**Calculated mean nearest-neighbour distance, electronic permittivity and maximum zone-centre phonon frequency without LO shift of crystals that contain titanium**

To get a feel for how such data can be read, we start from a table of 8 crystals that contain titanium. Their mean nearest-neighbour distance, electronic permittivity and maximum zone-centre phonon frequency without LO shift were calculated with PBEsol in VASP.

```
crystal,structure,mean nearest-neighbour distance (Å),electronic relative permittivity,"max. phonon at Γ, no LO shift (cm⁻¹)"
TiO2,fluorite,2.0709,10.03,577.5
La2Ti2O7,Fd-3m,2.0546,6.20,709.9
BaCaTi2O6,Pmm2,2.0288,5.99,783.8
Zr2HfTiO8,C222,2.0050,4.87,812.3
CaTi2PbO6,Pmm2,1.9651,5.79,744.3
ZrTi3O8,C222,1.9385,6.09,821.4
Ti2N2O,Cc,1.8799,12.12,823.0
TiO2,C2/m,1.8521,6.12,836.8
```

The maximum zone-centre phonon frequency without LO shift and the mean nearest-neighbour distance generally move in opposite directions here: where the maximum zone-centre phonon frequency without LO shift is higher, the mean nearest-neighbour distance is usually smaller. An exception can be found in BaCaTi2O6 and CaTi2PbO6. With 783.8 cm⁻¹, BaCaTi2O6 has a higher maximum zone-centre phonon frequency without LO shift than CaTi2PbO6 with 744.3 cm⁻¹, yet its mean nearest-neighbour distance (2.0288 Å) is larger than the mean nearest-neighbour distance of CaTi2PbO6 (1.9651 Å). Of all the crystals listed, TiO2 (fluorite) has the largest mean nearest-neighbour distance (2.0709 Å) and TiO2 (C2/m) the smallest (1.8521 Å).